Surface energy, minimum direct gap and ionisation energy across a set of films that contain zinc

The following table summarises calculated surface energy, minimum direct gap and ionisation energy for 12 films that contain zinc, obtained with PBEsol in VASP.

| crystal | crystal structure | film | surface energy (J/m²) | minimum direct gap (eV) | ionisation energy (eV) |
|---|---|---|---|---|---|
| MgZn3Cd2S6(10-10) | P31m | 17.6 Å | 0.38 | 2.08 | 6.1 |
| ZnSb(010) | Pbca | 11.5 Å | 0.44 | 0.67 | 4.4 |
| MgZnHF3(110) | Cmcm | 4.5 Å | 0.44 | 5.92 | 8.0 |
| MgZn2CdS4(010) | Cm | 7.8 Å | 0.45 | 2.52 | 6.2 |
| Zn6TeSe3S2(100) | C2 | 11.9 Å | 0.46 | 1.63 | 5.5 |
| MgZn3S4(11-20) | P3m1 | 7.7 Å | 0.48 | 2.83 | 6.2 |
| Zn2SeS(10-10) | P6_3mc | 10.1 Å | 0.50 | 1.60 | 5.5 |
| Zn2SO(010) | Cm | 10.4 Å | 0.53 | 1.94 | 6.2 |
| ZnAlAsSe(11-20) | R3m | 6.0 Å | 0.65 | 1.01 | 5.6 |
| Sr2ZnAsP(100) | Cmc2_1 | 4.2 Å | 0.85 | 0.37 | 2.9 |
| Zn5Se2S3(100) | C2 | 17.3 Å | 0.89 | 1.32 | 5.7 |
| LiZnN(110) | half-Heusler | 5.2 Å | 1.22 | 0.72 | 4.1 |

In these crystals, a higher ionisation energy generally goes along with a larger minimum direct gap. A counterexample is provided by Zn5Se2S3(100), whose ionisation energy of 5.7 eV is higher than the 5.5 eV of Zn6TeSe3S2(100), while its minimum direct gap of 1.32 eV is smaller than that of Zn6TeSe3S2(100), which is 1.63 eV.